Crystals that contain lanthanum and their calculated volumes per atom

For 11 crystals that contain lanthanum, I calculated the volumes per atom with SevenNet-0, using SevenNet. The values are collected below. For clarity, the mean atomic mass is derived from the formula and is not a calculated result.

| crystal | volume per atom (Å³) | mean atomic mass (u) |
|---|---|---|
| LaGdAg4Sn4 (P4mm) | 24.74 | 120.25 |
| LaNi2Si (R-3m) | 17.51 | 71.10 |
| LaAl2Ga2 (I4/mmm) | 20.61 | 66.46 |
| LaCl3 (Fm-3m) | 22.43 | 61.31 |
| La2TiO5 (Pnma) | 15.74 | 50.71 |
| LaNbO4 (I4_1/a) | 14.53 | 49.30 |
| LaVO3 (Pnma) | 12.68 | 47.57 |
| La2AlNiO6 (P4/mmm) | 11.38 | 45.95 |
| KLaTiO4 (P4/nmm) | 14.58 | 41.41 |
| LaYV2O8 (I-4) | 13.01 | 38.14 |
| LaYH6O6 (P-6) | 9.66 | 23.56 |

On the whole, the mean atomic mass follows the volume per atom: where the volume per atom is larger, the mean atomic mass is usually higher too. One departure from the trend: LaCl3 has a larger volume per atom than LaNi2Si (22.43 Å³ versus 17.51 Å³), while its mean atomic mass is lower (61.31 u versus 71.10 u). The largest volume per atom in the table belongs to LaGdAg4Sn4 (24.74 Å³), and the smallest to LaYH6O6 (9.66 Å³).